This table holds calculated values for 7 crystals of three elements. It gives their densities of states near the Fermi level. PBE in SIESTA was used. Relaxation of the structures was done earlier, with PBEsol. The mean atomic mass comes from the formula, not from the calculations.

```
crystal,DOS within 0.2 eV of the Fermi level (states/eV per atom),mean atomic mass (u)
AlInO3 (cubic perovskite),0.233,37.96
HfTiSi4 (F222),0.335,56.45
AlNiCu (Pmmm),0.648,49.74
HfWO4 (Cmmm),0.726,71.05
SrVO3 (cubic perovskite),0.310,37.31
Ta2NbC3 (I4/mmm),0.280,81.81
La2Al3In (Pmm2),0.518,78.93
```

Knowing the density of states near the Fermi level does not help to predict the mean atomic mass in this set. The density of states near the Fermi level ranges from 0.233 states/eV per atom for AlInO3 to 0.726 states/eV per atom for HfWO4.